## Calculated net spin moments per atom for crystals that contain tin

I ran LAK calculations in VASP 6.6.1 for 11 crystals that contain tin, and the table collects their net spin moments per atom. The crystal structures were relaxed with PBEsol before these calculations. The mean atomic mass needs no calculation and follows directly from each formula.

| crystal | structure | net moment per atom (μB) | mean atomic mass (u) |
|---|---|---|---|
| VSnO4 | Cmmm | 0.167 | 38.94 |
| Co4GeSn | P-6m2 | 0.912 | 71.18 |
| Sr2VSnS6 | P-3m1 | 0.100 | 53.73 |
| La2NiSnO6 | P4/mmm | 0.200 | 55.12 |
| Fe3Mo3Sn2 | R-3m | 0.816 | 86.60 |
| MnSnPN | P3m1 | 0.731 | 54.66 |
| Fe2GeSn | P-6m2 | 1.183 | 75.76 |
| Mn3Sn | P6_3/mmc | 2.320 | 70.88 |
| MnCdSn2P2N2 | P3m1 | 0.340 | 61.84 |
| Sr2RuSnO6 | P4/mbm | 0.200 | 49.10 |
| CoCuAgSn | F-43m | 0.428 | 87.26 |

On the whole, mean atomic mass rises with net spin moment per atom in this table, with some exceptions. One case against the trend: for Mn3Sn the net spin moment per atom is 2.320 μB and the mean atomic mass is 70.88 u, for CoCuAgSn the net spin moment per atom is 0.428 μB and the mean atomic mass is 87.26 u. The larger net spin moment per atom here comes with the lower mean atomic mass.